**The minimum direct gaps of crystals of space group P4/mmm from calculation**

Here we turn to 11 crystals of space group P4/mmm. Their minimum direct gaps, as listed in the table, come from calculations with PBE+U performed in SIESTA. Relaxation of the crystal structures had been carried out with PBE before the present calculations. Unlike the other columns, the mean atomic mass requires no calculation, since it is fixed by the formula. It should be kept in mind that calculations like these cannot tell whether all of the crystals can be made. Several exist only on paper.

```
crystal     mean atomic mass (u)  minimum direct gap (eV)
BaCaZr2O6                  45.59                     3.48
SrTi2PbO6                  48.65                     2.38
Ca2TiSnO6                  34.27                     2.94
Mg2TiSnO6                  31.12                     2.00
Ba3Ti2SnO9                 51.36                     2.16
Ba2ZrTiO6                  50.97                     2.33
SrHf2PbO6                  74.78                     3.13
BaCaSn2O6                  51.08                     1.28
Sr2ZrTiO6                  41.03                     2.47
BaSrTi2O6                  41.67                     2.35
ZrTiPb2O6                  64.95                     2.06
```

Within this set, BaCaZr2O6 shows the largest minimum direct gap and BaCaSn2O6 the smallest. In this set, knowing the mean atomic mass of a crystal says little about its minimum direct gap.